# Data brief: densities of crystals that contain nitrogen

Calculated values of densities are given for 11 crystals that contain nitrogen. The calculations used PBEsol in VASP 6.6.1. The mean atomic mass is not a calculated result but follows from the formula.

```json
[
  {"crystal": "Al5InP3N3", "structure": "Cm", "density (g/cm³)": 3.4, "mean atomic mass (u)": 32},
  {"crystal": "Y2Si3N4O3", "structure": "P-42_1m", "density (g/cm³)": 4.3, "mean atomic mass (u)": 31},
  {"crystal": "YSc4AlN6", "structure": "Pm", "density (g/cm³)": 4.6, "mean atomic mass (u)": 32},
  {"crystal": "B2AsN", "structure": "P-4m2", "density (g/cm³)": 4.9, "mean atomic mass (u)": 28},
  {"crystal": "ScTiN2", "structure": "P-3m1", "density (g/cm³)": 4.9, "mean atomic mass (u)": 30},
  {"crystal": "Ga8Sb3As4N", "structure": "P3m1", "density (g/cm³)": 5.5, "mean atomic mass (u)": 77},
  {"crystal": "AlGa2N3", "structure": "P-3m1", "density (g/cm³)": 6.4, "mean atomic mass (u)": 35},
  {"crystal": "ZrHfTiN3", "structure": "P-3m1", "density (g/cm³)": 9.2, "mean atomic mass (u)": 60},
  {"crystal": "TaV2N3", "structure": "P-6m2", "density (g/cm³)": 9.8, "mean atomic mass (u)": 54},
  {"crystal": "Ta5VC3N3", "structure": "Imm2", "density (g/cm³)": 12.6, "mean atomic mass (u)": 86},
  {"crystal": "ZrHf5N6", "structure": "P-3m1", "density (g/cm³)": 13.0, "mean atomic mass (u)": 89}
]
```

The highest density belongs to ZrHf5N6 and the lowest density to Al5InP3N3. As a tendency, a higher mean atomic mass goes with a higher density. Al5InP3N3 and B2AsN run against this: Al5InP3N3 has the higher mean atomic mass (32 u against 28 u), yet its density is lower, 3.4 g/cm³ against 4.9 g/cm³. The larger volume per atom of Al5InP3N3 (15.53 Å³, against 9.45 Å³ for B2AsN) fully accounts for its lower density, even though its atoms are heavier. Density is simply mean atomic mass over volume per atom. The 3 crystals that contain aluminium have a mean density of 4.8 g/cm³, against 8.0 g/cm³ for the others.